## Mean nearest-neighbour distance and formation energy in a set of crystals that contain tellurium

The table below lists the mean nearest-neighbour distance and formation energy of 14 crystals that contain tellurium, calculated with LDA in SIESTA.

| crystal | structure | mean nearest-neighbour distance (Å) | formation energy (eV/atom) |
|---|---|---|---|
| In4GeBi2Te | I-42m | 2.715 | −0.03 |
| TaTe2 | C2/m | 2.725 | −0.32 |
| WMo3Te8 | Pm | 2.735 | −0.17 |
| MgCdTe2 | I-42d | 2.759 | −0.55 |
| Sc8TeSe3 | P3m1 | 2.771 | −0.98 |
| Ga3InTe4 | I-42m | 2.837 | −0.20 |
| HfTe2 | CdI2 type | 2.845 | −0.82 |
| CdSiGe2Te5 | P3m1 | 2.863 | −0.05 |
| Ge2SbAsTe5 | P3m1 | 2.923 | −0.09 |
| KNaLi2Te2 | Pccm | 2.932 | −1.10 |
| Sn2TeS | P4/mmm | 3.017 | −0.34 |
| Sb8Te9 | R-3m | 3.023 | −0.11 |
| CdPbTe2 | Cm | 3.042 | −0.32 |
| Bi5SbTe7Se2 | P3m1 | 3.046 | −0.25 |

Among the entries, In4GeBi2Te has the highest formation energy, at −0.03 eV/atom, and KNaLi2Te2 has the lowest formation energy, at −1.10 eV/atom. Knowledge of the formation energy of a crystal in this table gives little indication of its mean nearest-neighbour distance. Separating out the 3 crystals that contain germanium gives a mean formation energy of −0.06 eV/atom for this subset and −0.47 eV/atom for the others.